# A comparison of maximum atomic spin moment, degree of spin polarisation near the Fermi level and volume per atom across crystals of four elements

The table below lists the maximum atomic spin moment, degree of spin polarisation near the Fermi level and volume per atom of 6 crystals of four elements, as calculated with PBEsol in GPAW 26.7.0. It should be kept in mind that the mean atomic mass is determined by the formula, not by the calculations.

| crystal | max. spin moment of an atom (μB) | degree of spin polarisation (%) | volume per atom (Å³) | mean atomic mass (u) |
|---|---|---|---|---|
| MnFe2NiB4 (Pm) | 1.4 | 45 | 7.866 | 33.57 |
| Mg2MnZnO4 (P4mm) | 4.2 | 26 | 9.833 | 29.12 |
| ZnCrFeCo (F-43m) | 2.5 | 38 | 12.014 | 58.04 |
| NbCr2AlSe6 (R3) | 2.5 | 53 | 19.581 | 69.77 |
| Mn3GaCo3Sn (P4mm) | 2.5 | 12 | 12.386 | 66.26 |
| Ti2Cu5AgW2 (P4mm) | 0.2 | 3 | 13.902 | 88.90 |

As a rule, though with some exceptions, the crystals with a larger volume per atom are also those with a higher mean atomic mass. Mg2MnZnO4 departs from this trend. Its volume per atom is larger than that of MnFe2NiB4 (9.833 Å³ against 7.866 Å³), yet its mean atomic mass is lower (29.12 u against 33.57 u). Of the crystals listed, NbCr2AlSe6 has the largest volume per atom, at 19.581 Å³, and MnFe2NiB4 the smallest volume per atom, at 7.866 Å³.